## Results for crystals of space group P-3m1: volume per atom, maximum zone-centre phonon frequency without LO shift and elastic constant C33

Each of the 7 crystals of space group P-3m1 in the table has been treated with SevenNet-l3i5 in SevenNet, and the volume per atom, maximum zone-centre phonon frequency without LO shift and elastic constant C33 given there are the results of these calculations. Not all of these crystals need exist outside of calculation. Results of this kind leave open whether they can be made.

| crystal | volume per atom (Å³) | max. phonon at Γ, no LO shift (cm⁻¹) | C33 (GPa) |
|---|---|---|---|
| ZrVN2 | 10.8 | 543.61 | 653 |
| Ta2Co9W | 11.9 | 274.09 | 438 |
| ZrAl2PbO6 | 12.6 | 802.08 | 284 |
| Ta3Mo3Si2C4 | 12.7 | 567.44 | 231 |
| AlIn2Cu3O6 | 12.8 | 718.66 | 408 |
| Sr3HfNb2O9 | 13.9 | 771.01 | 234 |
| Sc2GaInSe6 | 26.8 | 271.28 | 98 |

Within this set, ZrVN2 shows the highest elastic constant C33 and Sc2GaInSe6 the lowest. A larger volume per atom generally goes along with a lower elastic constant C33 in this table. A comparison of AlIn2Cu3O6 with ZrAl2PbO6 runs the other way. With 12.8 Å³ against 12.6 Å³, the volume per atom of AlIn2Cu3O6 is larger, while its elastic constant C33, 408 GPa against 284 GPa, is higher.